**Calculated volume per atom and band gap for crystals of space group Cm that contain lead**

The table lists volume per atom and band gap for 14 crystals of space group Cm that contain lead. All values were calculated at the PBE level with VASP 6.6.1.

```
crystal        volume per atom (Å³)  band gap (eV)
MgSnPb3Te2Se3                  30.3          0.484
SiGe2Pb                        27.0          0.000
Mg3SnPb2Se3S3                  23.7          0.686
SiGe3Pb2                       29.0          0.000
Ge3Sn5Pb2                      34.0          0.000
Si2Ge3Pb                       25.2          0.000
ZnCdSnPb2Se5                   27.0          0.387
Si2Pb                          26.5          0.000
Hf2TiPb3O9                     14.0          2.800
GePb6C5                        21.3          0.000
MgSn3PbTe2Se3                  29.5          0.277
Pb4AsTe2Br                     33.8          0.310
Si2GePb5                       34.6          0.000
GePb4C3                        21.3          0.000
```

The table shows no clear link between volume per atom and band gap.

With PBE, calculated volumes are usually slightly above measured ones. The densities are correspondingly slightly low.